A table of crystals that contain aluminium with their densities of states near the Fermi level

The values in the table were not taken from experiment but calculated with PBEsol in GPAW: they gave the densities of states near the Fermi level of 10 crystals that contain aluminium. We took the crystal structures as previously relaxed with PBE. We obtained the mean atomic mass from the formula of each crystal, not from the calculations.

```
crystal         structure  DOS within 0.2 eV of the Fermi level (states/eV per atom)  mean atomic mass (u)
AlCuPtAs           Pmn2_1                                                       0.33                 90.13
AlGaAsN               R3m                                                       0.15                 46.41
Al3Ag            P6_3/mmc                                                       0.45                 47.20
Al4CuAg            P4/mmm                                                       0.31                 46.56
TiAlCoCu             P4mm                                                       0.73                 49.33
ZnAl4Cu              I422                                                       0.28                 39.48
Al2Cu        antifluorite                                                       0.28                 39.17
Ba3Hf3Al2N2         P-4m2                                                       0.67                102.94
Ta3Al5             P4/mmm                                                       0.45                 84.72
Al2NiCu             P-6m2                                                       0.39                 44.05
```

In this set, the density of states near the Fermi level ranged from 0.15 states/eV per atom for AlGaAsN to 0.73 states/eV per atom for TiAlCoCu. The table showed a tendency for the mean atomic mass to be higher in crystals whose density of states near the Fermi level was higher. This did not hold for Al3Ag and AlCuPtAs. Although the density of states near the Fermi level was higher for Al3Ag (0.45 states/eV per atom) than for AlCuPtAs (0.33 states/eV per atom), the mean atomic mass of Al3Ag (47.20 u) was lower than that of AlCuPtAs (90.13 u). Another departure appeared when Al2NiCu was compared with Al4CuAg. Although Al2NiCu had a higher density of states near the Fermi level (0.39 states/eV per atom versus 0.31 states/eV per atom), the mean atomic mass we obtained for it, 44.05 u, was lower than that of Al4CuAg, which was 46.56 u.